Here we give the bulk modulus, volume per atom and shear modulus for 8 crystals that contain calcium. These are calculated values, obtained with SevenNet-0 in SevenNet 0.13.0. Keep in mind that the mean atomic mass is taken from the formula and is not an output of the calculations.

```json
[
  {"crystal": "Ba3CaTi4O12 (Im-3m)", "bulk modulus (GPa)": 163.1, "volume per atom (Å³)": 12.8, "mean atomic mass (u)": 41.78, "shear modulus (GPa)": 92.6},
  {"crystal": "Ca2TiNbO6 (P4/mmm)", "bulk modulus (GPa)": 171.9, "volume per atom (Å³)": 12.6, "mean atomic mass (u)": 31.69, "shear modulus (GPa)": 71.2},
  {"crystal": "BaCaSn2O6 (Amm2)", "bulk modulus (GPa)": 130.5, "volume per atom (Å³)": 14.1, "mean atomic mass (u)": 51.08, "shear modulus (GPa)": 70.8},
  {"crystal": "BaCaTi4Pb2O12 (Amm2)", "bulk modulus (GPa)": 61.4, "volume per atom (Å³)": 13.9, "mean atomic mass (u)": 48.76, "shear modulus (GPa)": 39.9},
  {"crystal": "CaHf2ZnO4F4 (Cm)", "bulk modulus (GPa)": 103.6, "volume per atom (Å³)": 12.2, "mean atomic mass (u)": 50.20, "shear modulus (GPa)": 27.4},
  {"crystal": "Ca2CuWO6 (Fm-3m)", "bulk modulus (GPa)": 139.8, "volume per atom (Å³)": 12.3, "mean atomic mass (u)": 42.35, "shear modulus (GPa)": 26.3},
  {"crystal": "Ca4As2S (P3m1)", "bulk modulus (GPa)": 29.6, "volume per atom (Å³)": 36.7, "mean atomic mass (u)": 48.89, "shear modulus (GPa)": 6.9},
  {"crystal": "SrCa6Ge (P4/mmm)", "bulk modulus (GPa)": 18.1, "volume per atom (Å³)": 37.1, "mean atomic mass (u)": 50.09, "shear modulus (GPa)": 5.3}
]
```

SrCa6Ge and Ba3CaTi4O12 mark the lower and upper limits of the shear modulus, with 5.3 GPa and 92.6 GPa respectively. Sorting the table by shear modulus shows the bulk modulus mostly increasing along with it. BaCaTi4Pb2O12 goes against the trend when set beside Ca2CuWO6. Its shear modulus is higher, 39.9 GPa against 26.3 GPa, while its bulk modulus is lower, 61.4 GPa against 139.8 GPa. Among the crystals that contain titanium, 3 in number, the mean shear modulus is 67.9 GPa, against 27.3 GPa among the others.